### Densities of states near the Fermi level for crystals that contain cadmium, as calculated

Calculations with LDA in Elk give the densities of states near the Fermi level for the 14 crystals that contain cadmium in the table below. The crystal structures used here had been relaxed beforehand with r2SCAN. The mean atomic mass column is read off the formula of each crystal and was not calculated.

```json
[
  {"crystal": "YCdAu2 (Heusler)", "DOS within 0.2 eV of the Fermi level (states/eV per atom)": 0.53, "mean atomic mass (u)": 149},
  {"crystal": "Cd2Pt (antifluorite)", "DOS within 0.2 eV of the Fermi level (states/eV per atom)": 0.31, "mean atomic mass (u)": 140},
  {"crystal": "Cd4Te3S (Pm-3m)", "DOS within 0.2 eV of the Fermi level (states/eV per atom)": 0.48, "mean atomic mass (u)": 108},
  {"crystal": "KCdI3 (cubic perovskite)", "DOS within 0.2 eV of the Fermi level (states/eV per atom)": 0.37, "mean atomic mass (u)": 106},
  {"crystal": "NbCd (Pmma)", "DOS within 0.2 eV of the Fermi level (states/eV per atom)": 0.80, "mean atomic mass (u)": 103},
  {"crystal": "CdPbP2 (P-4m2)", "DOS within 0.2 eV of the Fermi level (states/eV per atom)": 0.12, "mean atomic mass (u)": 95},
  {"crystal": "Cd2SeS (R-3m)", "DOS within 0.2 eV of the Fermi level (states/eV per atom)": 0.28, "mean atomic mass (u)": 84},
  {"crystal": "Zn2CdCu (P4/mmm)", "DOS within 0.2 eV of the Fermi level (states/eV per atom)": 0.22, "mean atomic mass (u)": 77},
  {"crystal": "CdSnS2 (P4/mmm)", "DOS within 0.2 eV of the Fermi level (states/eV per atom)": 0.19, "mean atomic mass (u)": 74},
  {"crystal": "CdO (rock salt)", "DOS within 0.2 eV of the Fermi level (states/eV per atom)": 0.25, "mean atomic mass (u)": 64},
  {"crystal": "CdGeN2 (R-3m)", "DOS within 0.2 eV of the Fermi level (states/eV per atom)": 0.18, "mean atomic mass (u)": 53},
  {"crystal": "ZnCdO2 (P4/mmm)", "DOS within 0.2 eV of the Fermi level (states/eV per atom)": 0.12, "mean atomic mass (u)": 52},
  {"crystal": "CdSiN2 (R-3m)", "DOS within 0.2 eV of the Fermi level (states/eV per atom)": 0.20, "mean atomic mass (u)": 42},
  {"crystal": "CdH2 (fluorite)", "DOS within 0.2 eV of the Fermi level (states/eV per atom)": 0.27, "mean atomic mass (u)": 38}
]
```

If we compare two crystals, the one with the higher mean atomic mass will in most cases also have the higher density of states near the Fermi level. CdPbP2 and CdH2 go against this. Although CdPbP2 has the higher mean atomic mass of the two (95 u and 38 u), its density of states near the Fermi level of 0.12 states/eV per atom is lower than the 0.27 states/eV per atom of CdH2.